A table of shear modulus and maximum atomic spin moment for crystals that contain nickel

Here we have 11 crystals that contain nickel. For each one the table gives the shear modulus and maximum atomic spin moment. These are calculated values, from PBEsol runs in VASP.

| crystal | structure | shear modulus (GPa) | max. spin moment of an atom (μB) |
|---|---|---|---|
| NiIr3 | Cu3Au type | 170.1 | 0.62 |
| Co3Ni | Cu3Au type | 119.6 | 1.65 |
| Co3Ni | P4/mmm | 112.0 | 1.63 |
| CoNi3 | Cu3Au type | 110.5 | 1.68 |
| Mn2GaNiN | P4/mmm | 93.7 | 1.61 |
| CoNi2Cu | Pmm2 | 91.3 | 1.67 |
| Ni3Tc | Cu3Au type | 90.0 | 0.72 |
| Ni2Pd | P-3m1 | 88.3 | 0.74 |
| MnAl2Ni3 | P4/mmm | 61.5 | 3.42 |
| VNiSb | half-Heusler | 52.4 | 1.74 |
| Rb2ZnNiCl6 | P-3m1 | 5.8 | 1.42 |

In this table, knowing the maximum atomic spin moment of a crystal tells you little about its shear modulus. The two are not clearly linked. Which crystal has the highest shear modulus? It is NiIr3, at 170.1 GPa. The lowest belongs to Rb2ZnNiCl6, at 5.8 GPa.